Calculated band gap and Poisson's ratio of crystals that contain calcium

LDA calculations in CP2K give the band gap and Poisson's ratio shown below for 14 crystals that contain calcium.

```
crystal       structure  band gap (eV)  Poisson's ratio
CaHgO2             R-3m          2.314           0.4021
Ca2PCl             P3m1          1.787           0.3974
CaIn2O4          spinel          2.034           0.3724
Ca2PBr            P-6m2          1.316           0.3645
Ca3ZnO4            R-3m          3.401           0.3131
Ca6Ge2SO           C2/m          0.518           0.3073
CaCd          CsCl type          0.000           0.2713
Ca2Si      antifluorite          0.445           0.2394
Ca2Ge      antifluorite          0.472           0.2336
CaTe          rock salt          1.266           0.2317
Ca4TeSe3          Pm-3m          1.617           0.2241
Ca4P2O           I4/mmm          1.035           0.2151
Ca6SnBiN2         Fm-3m          0.000           0.1931
CaAl2       cubic Laves          0.000           0.1928
```

Crystals whose band gap is larger tend to have a higher Poisson's ratio as well. One case against the tendency is Ca4P2O versus CaCd: band gap 1.035 eV against 0.000 eV, but Poisson's ratio 0.2151 against 0.2713, so the Poisson's ratio of Ca4P2O is lower. In a further exception, the band gap of Ca4TeSe3 is larger than that of Ca6Ge2SO, 1.617 eV against 0.518 eV, while its Poisson's ratio is lower, 0.2241 against 0.3073. Of all entries, CaHgO2 has the highest Poisson's ratio, at 0.4021, and CaAl2 the lowest, at 0.1928.